## Band gaps of crystals that contain sulfur, calculated values

Below are 17 crystals that contain sulfur with their band gaps. The values were calculated with PBE+D4, using CP2K. The geometries come from a prior relaxation with PBEsol. Unlike the other columns, the mean atomic mass follows directly from the formula. The calculations do not establish that all of these crystals can be made. A few of them exist only on paper.

<table>
<tr><th>crystal</th><th>mean atomic mass (u)</th><th>band gap (eV)</th></tr>
<tr><td>Na2S (Pnma)</td><td>26</td><td>2.2</td></tr>
<tr><td>ZnS (P6_3mc)</td><td>49</td><td>2.2</td></tr>
<tr><td>BaCa2S3 (P-3m1)</td><td>52</td><td>1.9</td></tr>
<tr><td>Zn2SeS (P6_3mc)</td><td>60</td><td>1.6</td></tr>
<tr><td>Mg3Te2S (P3m1)</td><td>60</td><td>1.5</td></tr>
<tr><td>CdZnS2 (P3m1)</td><td>60</td><td>1.4</td></tr>
<tr><td>CdZnS2 (R3m)</td><td>60</td><td>1.4</td></tr>
<tr><td>AgAsS2 (R-3)</td><td>62</td><td>1.0</td></tr>
<tr><td>La8Se3S3N4 (Pm)</td><td>83</td><td>0.9</td></tr>
<tr><td>Ga2Cu2SeS3 (C2)</td><td>55</td><td>0.5</td></tr>
<tr><td>CsAg3S2 (C2/m)</td><td>87</td><td>0.5</td></tr>
<tr><td>Zn5Te3S2 (R3m)</td><td>77</td><td>0.4</td></tr>
<tr><td>BaCu2S2 (I4/mmm)</td><td>66</td><td>0.3</td></tr>
<tr><td>KS3I (R3m)</td><td>52</td><td>0.0</td></tr>
<tr><td>Mg4As2S (P4/mmm)</td><td>40</td><td>0.0</td></tr>
<tr><td>CuAsS (Pnma)</td><td>57</td><td>0.0</td></tr>
<tr><td>LiBTeS (Pmm2)</td><td>44</td><td>0.0</td></tr>
</table>

The mean atomic mass does not follow the band gap in any clear way in this set.